For 9 crystals with the rock-salt structure, the formation energy, lattice parameter a and density were calculated with PBEsol using VASP 6.6.1, and the results are given in the following table.

```
crystal  formation energy (eV/atom)  a (Å)  density (g/cm³)
CuS                          -0.157  4.808              5.7
BiSb                          0.030  6.296              8.8
WP                            0.343  4.921             12.0
GeTe                         -0.088  5.907              6.5
CuTe                          0.008  5.395              8.1
CuSe                         -0.091  5.052              7.3
RbH                          -0.188  5.927              2.8
GeS                          -0.273  5.337              4.6
CuO                          -0.510  4.178              7.2
```

- Crystals with a higher formation energy tended to have a higher density as well.
- One exception was CuS, whose formation energy of -0.157 eV/atom was higher than the -0.510 eV/atom of CuO, while its density, 5.7 g/cm³, was lower than that of CuO, 7.2 g/cm³.
- Each step down the group in the series CuO -0.510 eV/atom, CuS -0.157 eV/atom, CuSe -0.091 eV/atom, CuTe 0.008 eV/atom brought an increase in the formation energy.